Table of band gap, effective electron mass and effective hole mass for crystals that contain oxygen

For 8 crystals that contain oxygen, I ran PBE+D3 calculations in SIESTA and collected the band gap, effective electron mass and effective hole mass in the table below. The crystal structures were relaxed with PBEsol beforehand, and these calculations use those geometries. Unlike the other columns, the mean atomic mass comes from the formula, not from the calculations.

```
crystal    structure  band gap (eV)  mean atomic mass (u)  electron mass (mₑ)  hole mass (mₑ)
BeSiCO          Amm2           0.64                 16.28               0.296           0.823
Al3InO6           R3           3.74                 29.18               0.362           2.241
AlGa3O6           R3           3.30                 33.21               0.271           1.520
SiGe2SnO8       Immm           1.76                 35.00               0.258           1.349
Ga4GeO8         C2/m           2.22                 36.89               0.257           3.126
AlInO3           R3c           2.52                 37.96               0.284           3.007
In2SiGeO7         Cm           2.41                 40.21               0.292           2.101
NaLaAu4O8        I-4           1.53                 76.98               2.524           3.637
```

The effective hole mass ranges from 0.823 mₑ for BeSiCO up to 3.637 mₑ for NaLaAu4O8. There is a tendency for the effective hole mass to be larger where the mean atomic mass is higher. Compare SiGe2SnO8 with Al3InO6: at 35.00 u against 29.18 u, the mean atomic mass of SiGe2SnO8 is higher, while its effective hole mass of 1.349 mₑ is smaller than the 2.241 mₑ of Al3InO6. The comparison of In2SiGeO7 with Ga4GeO8 likewise goes against the trend. The mean atomic mass of In2SiGeO7 is higher (40.21 u vs. 36.89 u), yet the effective hole mass of In2SiGeO7 is smaller (2.101 mₑ vs. 3.126 mₑ). Measured band gaps are usually larger than those calculated with PBE+D3.